**Computed elastic constant C44 and minimum optical phonon frequency: crystals of space group P-62m**

For 9 crystals of space group P-62m, elastic constant C44 and minimum optical phonon frequency were calculated with MACE-MPA-0 in MACE and are tabulated below.

```
crystal	C44 (GPa)	min. optical phonon at Γ (cm⁻¹)
Ti3V3Si2Ge	107.3	128.1
HfMnB	141.2	118.4
HfRuB	121.5	112.3
Ni6SiGe2	91.8	100.2
ScAgSi	76.7	89.1
TiGaP	24.1	70.5
Pd6SiGe2	73.8	61.0
Pt6SiGe2	42.5	36.5
Ta5NbN6	91.8	-44.7
```

A higher elastic constant C44 mostly goes with a higher minimum optical phonon frequency. One case against the tendency is Ta5NbN6 versus TiGaP: elastic constant C44 91.8 GPa against 24.1 GPa, but minimum optical phonon frequency -44.7 cm⁻¹ against 70.5 cm⁻¹, so the minimum optical phonon frequency of Ta5NbN6 is lower. Down the group, the minimum optical phonon frequency falls at each step: Ni6SiGe2 100.2 cm⁻¹, Pd6SiGe2 61.0 cm⁻¹, Pt6SiGe2 36.5 cm⁻¹.

Negative frequencies in the table denote imaginary modes, so the structure is not stable in this form.